Crystals that contain indium: density and longitudinal speed of sound

This table covers 16 crystals that contain indium. Their density and longitudinal speed of sound were calculated in SIESTA at the LDA level.

```
crystal	density (g/cm³)	longitudinal speed of sound (km/s)
InAgTeSe (I2_12_12_1)	6.08	3.486
InS (Pnnm)	5.50	3.655
InAgO (P4/mmm)	8.07	3.663
InAgSe2 (I-42d)	5.85	3.732
InAgSe2 (R-3m)	7.37	4.006
InAlSb2 (P3m1)	5.12	4.135
GaInAs2 (P4/mmm)	6.73	4.226
InP (rock salt)	5.98	4.818
InCuO2 (P6_3/mmc)	6.56	5.336
InN (wurtzite)	6.98	5.372
GaInP2 (P-4m2)	4.56	5.405
In2O3 (R-3c)	7.32	5.971
Y2GaInN4 (P2/m)	6.97	6.330
ScInO3 (R3c)	5.79	6.977
YSc2InN4 (P4/mmm)	5.96	7.915
Sc3InN4 (Pm-3m)	5.60	8.626
```

In this set, the longitudinal speed of sound is highest for Sc3InN4 (8.626 km/s) and lowest for InAgTeSe (3.486 km/s). Here the longitudinal speed of sound does not follow the density in any obvious way. Taken as a group, the 3 crystals that contain scandium have a mean longitudinal speed of sound of 7.839 km/s, while the others have one of 4.626 km/s. For InS and Sc3InN4, the density barely differs (5.50 g/cm³, 5.60 g/cm³), while the longitudinal speed of sound does (3.655 km/s, 8.626 km/s).